## Table of Debye temperature, minimum optical phonon frequency, volume per atom and longitudinal speed of sound for crystals with the half-Heusler structure

This table lists the Debye temperature, minimum optical phonon frequency, volume per atom and longitudinal speed of sound of 16 crystals with the half-Heusler structure, which I calculated with PET-OMat-S in UPET 0.3.1.

| crystal | elastic Debye temperature (K) | min. optical phonon at Γ (cm⁻¹) | volume per atom (Å³) | longitudinal speed of sound (km/s) |
|---|---|---|---|---|
| LaPtSb | 202.2 | 83.57 | 26.92 | 3.687 |
| InAuSn | 143.9 | 100.58 | 25.55 | 2.751 |
| YPtSn | 149.4 | 87.12 | 24.58 | 3.383 |
| LuPdSb | 256.4 | 133.67 | 23.09 | 3.995 |
| LiMgSn | 214.2 | 158.38 | 21.88 | 3.958 |
| LiHgAs | 203.6 | 106.17 | 21.78 | 3.205 |
| ZrGaAu | 272.4 | 160.21 | 20.87 | 4.406 |
| NbInPt | 281.1 | 172.41 | 20.69 | 4.547 |
| HfAlAu | 260.6 | 153.34 | 20.66 | 4.244 |
| ScNiSb | 398.4 | 195.76 | 18.94 | 5.444 |
| NbFeSb | 409.5 | 204.70 | 17.65 | 5.565 |
| RuMoSi | 421.7 | 232.72 | 16.30 | 6.478 |
| VFeSb | 368.2 | 220.64 | 16.15 | 5.438 |
| ZrCoP | 486.4 | 259.38 | 15.36 | 6.615 |
| TiNiSi | 566.8 | 292.76 | 14.45 | 7.097 |
| CoPtSi | 335.6 | 214.16 | 13.96 | 5.004 |

As a rule, the minimum optical phonon frequency is lower where the volume per atom is larger, though not in every case. Compare ZrGaAu with HfAlAu. With 20.87 Å³ against 20.66 Å³, ZrGaAu has a larger volume per atom, yet its minimum optical phonon frequency of 160.21 cm⁻¹ is higher than the 153.34 cm⁻¹ of HfAlAu. RuMoSi is a further exception when compared with CoPtSi. Its volume per atom of 16.30 Å³ is larger than the 13.96 Å³ of CoPtSi, and still its minimum optical phonon frequency of 232.72 cm⁻¹ is higher than the 214.16 cm⁻¹ of CoPtSi. The volume per atom is largest for LaPtSb, at 26.92 Å³, and smallest for CoPtSi, at 13.96 Å³.